# Table of effective electron mass and band gap for crystals of space group C2/m that contain oxygen

The table below gives the effective electron mass and band gap of 16 crystals of space group C2/m that contain oxygen, calculated with PBEsol in SIESTA. The calculations used crystal structures that had previously been relaxed with r2SCAN.

| crystal | electron mass (mₑ) | band gap (eV) |
|---|---|---|
| TiO2 | 2.0 | 2.737 |
| YCu3Au2O6 | 1.5 | 0.443 |
| Nb8Ag2O21 | 1.5 | 1.725 |
| Hf2N2O | 1.4 | 1.920 |
| La2AlBiO6 | 1.2 | 2.441 |
| La2YAlO6 | 1.2 | 3.868 |
| La2LuAlO6 | 1.0 | 3.697 |
| La2ScAlO6 | 0.9 | 3.895 |
| Ba2LaSbO6 | 0.6 | 3.929 |
| Y4SiO8 | 0.6 | 3.349 |
| CdSn2O3 | 0.4 | 1.052 |
| AlB5O | 0.4 | 0.673 |
| Mg4ZnO5 | 0.3 | 3.563 |
| Mg5Zn2O7 | 0.3 | 3.037 |
| Mg4Zn3O7 | 0.3 | 2.313 |
| MgZn4O5 | 0.2 | 1.524 |

Across these crystals, the band gap and the effective electron mass vary without any clear relation to each other. In the table, Ba2LaSbO6 has the largest band gap and YCu3Au2O6 the smallest band gap, with values of 3.929 eV and 0.443 eV respectively.